For 14 crystals of space group R-3m we calculated the density of states near the Fermi level, volume per atom and density with OFR2 in VASP 6.6.1, and the table collects the results.

```
crystal   DOS within 0.2 eV of the Fermi level (states/eV per atom)  volume per atom (Å³)  density (g/cm³)
BSb                                                           0.047                18.447            5.967
MgSn2As2                                                      0.252                23.441            5.831
MgSn2P2                                                       0.260                21.776            4.936
MgSn2Sb2                                                      0.262                27.585            6.083
Mg2InN                                                        0.279                16.605            4.436
Hf2AlC                                                        0.279                16.302           10.084
MgSn2Bi2                                                      0.315                29.126            7.750
Ti2AlC                                                        0.357                13.793            4.055
InCd2N                                                        0.419                18.502            7.935
AuSn                                                          0.427                22.385           11.708
Au3Pt2                                                        0.448                16.247           20.054
Hf2Al3Ir                                                      0.576                16.368           10.655
Hf2Al3Rh                                                      0.731                16.393            9.131
ThBi                                                          1.094                30.205           12.123
```

The density of states near the Fermi level and the density mostly go up together here. Where the density of states near the Fermi level is higher, the density is usually higher too. One pair that breaks the pattern is Ti2AlC and BSb. The density of states near the Fermi level of Ti2AlC is 0.357 states/eV per atom and that of BSb is 0.047 states/eV per atom, yet the density of Ti2AlC, 4.055 g/cm³, is lower than the 5.967 g/cm³ of BSb.